For 6 films with (010) faces that contain oxygen, I give the surface energy and mean nearest-neighbour distance below. These are calculated values, obtained with SevenNet-0 as implemented in SevenNet.

| crystal | crystal structure | film | surface energy (J/m²) | mean nearest-neighbour distance (Å) |
|---|---|---|---|---|
| Ag2PdO2(010) | Immm | 9.0 Å | 0.529 | 2.157 |
| MgZnO2(010) | C2/m | 4.5 Å | 1.915 | 2.043 |
| TiO(010) | C2/m | 8.3 Å | 0.772 | 2.013 |
| YTaO4(010) | P2/c | 10.8 Å | 0.626 | 1.974 |
| ZrTiO4(010) | P2/c | 10.2 Å | 0.527 | 1.921 |
| SnSiO4(010) | P2_12_12 | 7.4 Å | 0.794 | 1.759 |

The largest mean nearest-neighbour distance in the table belongs to Ag2PdO2(010), at 2.157 Å, and the smallest to SnSiO4(010), at 1.759 Å. In this table, the mean nearest-neighbour distance and the surface energy show no clear relation.